Formation energy and minimum direct gap of crystals that contain vanadium

The formation energy and minimum direct gap given here for 7 crystals that contain vanadium were obtained by calculation, using LDA as implemented in GPAW.

| crystal | formation energy (eV/atom) | minimum direct gap (eV) |
|---|---|---|
| V2CdHgO7 (C2) | −2.045 | 2.3 |
| Li2VSbO6 (R-3) | −2.231 | 2.0 |
| VCoSi (half-Heusler) | −0.651 | 1.0 |
| V2ZnCdO7 (C2) | −2.247 | 2.5 |
| MgV2CdO7 (C2) | −2.526 | 2.8 |
| VFeSb (half-Heusler) | −0.345 | 1.0 |
| LuVO4 (I4_1/amd) | −3.312 | 2.9 |

- VFeSb has the highest formation energy in this set, −0.345 eV/atom, while LuVO4 has the lowest, −3.312 eV/atom.
- Crystals with a higher formation energy mostly have a smaller minimum direct gap, though not in every case.
- Compare V2CdHgO7 with Li2VSbO6. Although V2CdHgO7 has the higher formation energy (−2.045 eV/atom, against −2.231 eV/atom for Li2VSbO6), its minimum direct gap of 2.3 eV is larger than the 2.0 eV of Li2VSbO6.